Calculated minimum direct gaps for crystals that contain tellurium

I ran mBJ calculations in VASP on 6 crystals that contain tellurium to get their minimum direct gaps. The table gives the results. The geometries come from an earlier relaxation with PBEsol. Mean atomic masses follow from the formulas and are given here only for comparison.

| crystal | structure | minimum direct gap (eV) | mean atomic mass (u) |
|---|---|---|---|
| Sc2GeTe4 | I-4m2 | 0.491 | 96 |
| AlCuTe2 | I-42d | 1.917 | 86 |
| Zn5TeSe3S | Imm2 | 2.422 | 72 |
| MgTeO4 | Cmcm | 3.855 | 36 |
| Sn2Pb2Te3Se | C2/m | 0.463 | 139 |
| MgCdTe2 | I-42d | 2.633 | 98 |

Crystals with a larger minimum direct gap mostly have a lower mean atomic mass, though not without exceptions. An exception I find is MgCdTe2, whose minimum direct gap (2.633 eV) is larger than that of AlCuTe2 (1.917 eV) while its mean atomic mass (98 u) is higher than that of AlCuTe2 (86 u). MgTeO4 has the largest minimum direct gap in the table, 3.855 eV, and Sn2Pb2Te3Se the smallest, 0.463 eV.